# Volume per atom, elastic constant C13, elastic constant C33 and elastic constant C11 of crystals of three elements

For 13 crystals of three elements, the volume per atom, elastic constant C13, elastic constant C33 and elastic constant C11 given here were computed with PET-OMat-S, using UPET.

\begin{tabular}{lrrrrr}
\hline
crystal & structure & volume per atom (Å³) & C13 (GPa) & C33 (GPa) & C11 (GPa) \\
\hline
K5AgSe3 & P-62m & 37.79 & 0.17 & 21.63 & 27.2 \\
SrNiS3 & P6\_3/mmc & 20.34 & 30.05 & 87.33 & 72.7 \\
Ta6NiGe2 & P-62m & 16.72 & 151.88 & 253.57 & 309.4 \\
AuSn2Sb & P-3m1 & 27.60 & 52.43 & 73.99 & 47.1 \\
LaAlO3 & R-3c & 11.14 & 87.42 & 373.29 & 343.1 \\
Fe2Co2Pd3 & I4mm & 13.23 & 144.52 & 216.44 & 240.0 \\
AlPbP & P3m1 & 26.29 & 34.47 & 85.26 & 85.8 \\
MgMnTe2 & P3m1 & 33.39 & 25.05 & 56.38 & 53.8 \\
TaW2N3 & P-6m2 & 10.58 & 240.66 & 562.29 & 585.5 \\
Nb3V2N5 & R-3m & 10.15 & 237.93 & 354.99 & 402.1 \\
Al2Cu3Ag & P3m1 & 14.09 & 72.54 & 201.04 & 154.7 \\
Zn2CrAu & P4/mmm & 15.37 & 79.27 & 160.55 & 89.1 \\
HfCoO3 & R-3 & 11.72 & 88.74 & 196.93 & 274.2 \\
\hline
\end{tabular}

No crystal here exceeds K5AgSe3 in volume per atom, and none falls below Nb3V2N5, whose value of 10.15 Å³ compares with 37.79 Å³ for K5AgSe3. Crystals with a higher elastic constant C11 tend to have a smaller volume per atom, though the trend is not strict. Compare Ta6NiGe2 with Fe2Co2Pd3. The former has the higher elastic constant C11, 309.4 GPa against 240.0 GPa, but its volume per atom is larger, 16.72 Å³ against 13.23 Å³.